The table lists the density and volume per atom of 6 crystals that contain molybdenum, calculated with MACE-MPA-0 in MACE. The mean atomic mass was not calculated but followed directly from the formula of each crystal.

```
crystal                    density (g/cm³)  volume per atom (Å³)  mean atomic mass (u)
Cu4Mo (I4/m)                         9.073                 12.82                 70.03
CrWMo2N4 (P-3m1)                    10.393                  9.66                 60.47
MoSn (P6_3mc)                        8.109                 21.98                107.33
NaMoS3 (cubic perovskite)            3.384                 21.11                 43.02
NbMo3 (P4/mmm)                       9.691                 16.31                 95.19
WMoN (P2/m)                         13.624                 11.94                 97.93
```

Among these crystals, the volume per atom reached its maximum of 21.98 Å³ for MoSn and its minimum of 9.66 Å³ for CrWMo2N4. When the crystals were compared pairwise, the one with the larger volume per atom usually had the lower density. For MoSn and NaMoS3, the relation was reversed: MoSn had the larger volume per atom (21.98 Å³, compared with 21.11 Å³), yet its density (8.109 g/cm³) was higher than that of NaMoS3 (3.384 g/cm³). MoSn has more volume per atom than NaMoS3 but is still denser. The reason is that its atoms are heavier on average, at 107.33 u compared with 43.02 u.